Crystals that contain sodium, mean nearest-neighbour distance and formation energy from calculation

Table contents: mean nearest-neighbour distance and formation energy of 9 crystals that contain sodium, from SevenNet-l3i5 calculations performed with SevenNet 0.13.0. Mean atomic masses are derived from the formulae and do not result from the calculations.

| crystal | mean nearest-neighbour distance (Å) | formation energy (eV/atom) | mean atomic mass (u) |
|---|---|---|---|
| Na2Te (Pnma) | 3.1295 | -0.927 | 58 |
| Na2TaNbO6 (Pmm2) | 2.0698 | -2.518 | 42 |
| Na2Sr6BiSbO12 (R-3) | 2.2344 | -2.244 | 50 |
| Rb3NaO12 (I-42m) | 1.7466 | -0.618 | 29 |
| Na2TaNbO6 (R3) | 2.0336 | -2.532 | 42 |
| Na3AsS4 (P-43m) | 2.4380 | -0.743 | 34 |
| NaLi2F3 (I4/mmm) | 2.0312 | -2.848 | 16 |
| NaSnS2 (Fd-3m) | 2.7941 | -0.684 | 51 |
| NaCuO (P4/mmm) | 2.0226 | -0.916 | 34 |

The data show a general trend of mean nearest-neighbour distance rising with mean atomic mass. Compared with Na3AsS4, Na2TaNbO6 (Pmm2) has a higher mean atomic mass (42 u against 34 u), while its mean nearest-neighbour distance is smaller (2.0698 Å against 2.4380 Å). The largest mean nearest-neighbour distance is found for Na2Te, the smallest mean nearest-neighbour distance for Rb3NaO12.